## Calculated Debye temperature, bulk modulus and elastic constant C44 for crystals of space group Fm-3m

The table below lists the Debye temperature, bulk modulus and elastic constant C44 of 8 crystals of space group Fm-3m, all calculated with PBEsol in the unnamed plane-wave code.

| crystal | elastic Debye temperature (K) | bulk modulus (GPa) | C44 (GPa) |
|---|---|---|---|
| TiRh7 | 519.86 | 279 | 206.25 |
| BaTi2PbO6 | 552.25 | 185 | 114.29 |
| Ca2GaOsO6 | 529.32 | 178 | 71.06 |
| Ba2ZrTaO6 | 480.64 | 177 | 73.20 |
| Sr2ZrPdO6 | 550.97 | 173 | 68.62 |
| Ba2LiReO6 | 369.26 | 95 | 66.74 |
| Cs2ZrBr6 | 119.19 | 11 | 7.55 |
| Cs2HfI6 | 101.95 | 11 | 7.83 |

There is a general tendency for the bulk modulus to be higher in crystals whose Debye temperature is higher, with some exceptions. Sr2ZrPdO6 and TiRh7 break the pattern: Sr2ZrPdO6 has the higher Debye temperature of the two (550.97 K versus 519.86 K), and still its bulk modulus (173 GPa) is lower than that of TiRh7 (279 GPa). Taken as a group, the 5 crystals that contain oxygen have a mean Debye temperature of 496.49 K, the others one of 247.00 K.